## Young's modulus and transverse speed of sound of crystals of space group Pmn2_1

Listed below are 17 crystals of space group Pmn2_1 together with their Young's modulus and transverse speed of sound. All values were calculated with PBEsol using the unnamed code.

```json
[
  {"crystal": "MgBi2O6", "Young's modulus (GPa)": 140.55, "transverse speed of sound (km/s)": 2.8},
  {"crystal": "NiRuSi2", "Young's modulus (GPa)": 301.48, "transverse speed of sound (km/s)": 4.1},
  {"crystal": "CdBi2O6", "Young's modulus (GPa)": 130.93, "transverse speed of sound (km/s)": 2.5},
  {"crystal": "TiVO4", "Young's modulus (GPa)": 142.36, "transverse speed of sound (km/s)": 3.7},
  {"crystal": "CsRbPb2Br6", "Young's modulus (GPa)": 18.86, "transverse speed of sound (km/s)": 1.2},
  {"crystal": "Al2PN", "Young's modulus (GPa)": 134.66, "transverse speed of sound (km/s)": 4.3},
  {"crystal": "OsTeSe", "Young's modulus (GPa)": 217.22, "transverse speed of sound (km/s)": 2.8},
  {"crystal": "AuSnSb", "Young's modulus (GPa)": 65.93, "transverse speed of sound (km/s)": 1.6},
  {"crystal": "SiGe7", "Young's modulus (GPa)": 117.31, "transverse speed of sound (km/s)": 3.1},
  {"crystal": "GaInS2", "Young's modulus (GPa)": 60.66, "transverse speed of sound (km/s)": 2.3},
  {"crystal": "VWO4", "Young's modulus (GPa)": 139.55, "transverse speed of sound (km/s)": 2.7},
  {"crystal": "LuTaO4", "Young's modulus (GPa)": 60.46, "transverse speed of sound (km/s)": 2.0},
  {"crystal": "ZrTiN", "Young's modulus (GPa)": 267.82, "transverse speed of sound (km/s)": 4.1},
  {"crystal": "FePI", "Young's modulus (GPa)": 174.05, "transverse speed of sound (km/s)": 3.2},
  {"crystal": "NiPtSi2", "Young's modulus (GPa)": 211.24, "transverse speed of sound (km/s)": 2.9},
  {"crystal": "FeTeSe", "Young's modulus (GPa)": 214.69, "transverse speed of sound (km/s)": 3.3},
  {"crystal": "TiWO5", "Young's modulus (GPa)": 143.95, "transverse speed of sound (km/s)": 3.1}
]
```

Of all crystals in the table, CsRbPb2Br6 has the lowest Young's modulus (18.86 GPa) and NiRuSi2 the highest (301.48 GPa). Crystals with a higher transverse speed of sound tend to have a higher Young's modulus as well. Al2PN and OsTeSe go against this. Although the transverse speed of sound of Al2PN (4.3 km/s) is higher than that of OsTeSe (2.8 km/s), a lower Young's modulus is obtained for Al2PN: 134.66 GPa against 217.22 GPa. Among the listed crystals, 3 contain silicon. Their mean Young's modulus is 210.01 GPa, against 136.55 GPa for the others.